**Results for crystals of space group P3m1 that contain sulfur: formation energy and lattice parameter a**

I've put the formation energy and lattice parameter a of 20 crystals of space group P3m1 that contain sulfur into the table below. The figures come from PBE+D3(BJ) calculations run in the unnamed plane-wave code.

| crystal | formation energy (eV/atom) | a (Å) |
|---|---|---|
| Ga3In5Te2Se2S4 | -0.4729 | 3.9341 |
| HfTeS | -1.2419 | 3.7406 |
| Pt3Se4S2 | -0.4011 | 3.7087 |
| Zr3TiSe7S | -1.3159 | 3.6656 |
| Al2SeS | -0.7814 | 3.6375 |
| Hf2TeS3 | -1.2780 | 3.5565 |
| ReSnSe2S2 | -0.1566 | 3.4889 |
| HfReSe2S2 | -0.7605 | 3.4320 |
| NbWTe2S2 | -0.6158 | 3.3927 |
| VWTe2S2 | -0.5541 | 3.3296 |
| Ti3ReSe3S5 | -0.9521 | 3.3286 |
| TaMoTeS3 | -0.8953 | 3.3126 |
| V2W2Se7S | -0.6736 | 3.2649 |
| TiWSeS3 | -1.0172 | 3.2559 |
| W3MoSe6S2 | -0.6841 | 3.2454 |
| W2Mo2Se5S3 | -0.7527 | 3.2280 |
| NbW3Se2S6 | -0.9054 | 3.2214 |
| Re2W2Se5S3 | -0.4588 | 3.1931 |
| ReWSe2S2 | -0.4997 | 3.1843 |
| Re4Se3S5 | -0.2889 | 3.1432 |

The lattice parameter a ranges from 3.1432 Å for Re4Se3S5 up to 3.9341 Å for Ga3In5Te2Se2S4. As far as this table goes, knowing the lattice parameter a of a crystal tells you little about its formation energy.